### Calculated defect formation energy and gap between filled and empty levels of tellurium vacancies

Given below are defect formation energy and gap between filled and empty levels of 13 tellurium vacancies, as calculated with PBEsol using Quantum ESPRESSO.

```json
[
  {"crystal": "Mn2TeSe", "crystal structure": "R-3m", "defect": "Te vacancy, cell of 27 atoms", "defect formation energy (eV)": 2.352, "gap between filled and empty levels (eV)": 0.000},
  {"crystal": "TeSe5", "crystal structure": "C2", "defect": "Te vacancy, cell of 35 atoms", "defect formation energy (eV)": 1.254, "gap between filled and empty levels (eV)": 0.000},
  {"crystal": "CdTe", "crystal structure": "zinc blende", "defect": "Te vacancy, cell of 31 atoms", "defect formation energy (eV)": 2.526, "gap between filled and empty levels (eV)": 1.118},
  {"crystal": "BiSbTe2Se", "crystal structure": "Cm", "defect": "Te vacancy (site 3 of 4), cell of 29 atoms", "defect formation energy (eV)": 1.378, "gap between filled and empty levels (eV)": 0.223},
  {"crystal": "Cd4Te2SeS", "crystal structure": "Pmm2", "defect": "Te vacancy, cell of 31 atoms", "defect formation energy (eV)": 2.148, "gap between filled and empty levels (eV)": 0.938},
  {"crystal": "Zn4CdTe4Se", "crystal structure": "R3m", "defect": "Te vacancy (site 2 of 4), cell of 29 atoms", "defect formation energy (eV)": 1.650, "gap between filled and empty levels (eV)": 0.822},
  {"crystal": "Zn2CdHg3Te6", "crystal structure": "P3m1", "defect": "Te vacancy (site 6 of 6), cell of 35 atoms", "defect formation energy (eV)": 1.227, "gap between filled and empty levels (eV)": 0.154},
  {"crystal": "Zn2TeSe", "crystal structure": "R3m", "defect": "Te vacancy, +0.5% biaxial strain in the (0001) plane, cell of 27 atoms", "defect formation energy (eV)": 2.620, "gap between filled and empty levels (eV)": 1.068},
  {"crystal": "CdHg2Te3", "crystal structure": "P3m1", "defect": "Te vacancy (next to 1 Cd and 3 Hg), cell of 23 atoms", "defect formation energy (eV)": 1.446, "gap between filled and empty levels (eV)": 0.297},
  {"crystal": "Zn2TeS", "crystal structure": "R3m", "defect": "Te vacancy, cell of 27 atoms", "defect formation energy (eV)": 1.825, "gap between filled and empty levels (eV)": 0.931},
  {"crystal": "Cd2TeSe", "crystal structure": "P-4m2", "defect": "Te vacancy, +2% biaxial strain in the (001) plane, cell of 31 atoms", "defect formation energy (eV)": 2.362, "gap between filled and empty levels (eV)": 0.967},
  {"crystal": "CdHgTeSe", "crystal structure": "P3m1", "defect": "Te vacancy, cell of 35 atoms", "defect formation energy (eV)": 1.418, "gap between filled and empty levels (eV)": 0.407},
  {"crystal": "InTe", "crystal structure": "–", "defect": "Te vacancy, sheet, cell of 35 atoms", "defect formation energy (eV)": 1.978, "gap between filled and empty levels (eV)": 0.669}
]
```

A tendency is seen: as the gap between filled and empty levels rises, the defect formation energy mostly rises with it. Against this trend, the defect formation energy of the Te vacancy in CdHgTeSe (1.418 eV) is lower than that of the Te vacancy in Mn2TeSe (2.352 eV), even though the gap between filled and empty levels of the Te vacancy in CdHgTeSe (0.407 eV) is larger than that of the Te vacancy in Mn2TeSe (0.000 eV). Averaged over the 3 crystals that contain mercury, the defect formation energy is 1.364 eV. Over the remaining crystals it is 2.009 eV. At 2.620 eV, the defect formation energy of the Te vacancy in Zn2TeSe is the highest in the table. The lowest is that of the Te vacancy in Zn2CdHg3Te6, at 1.227 eV.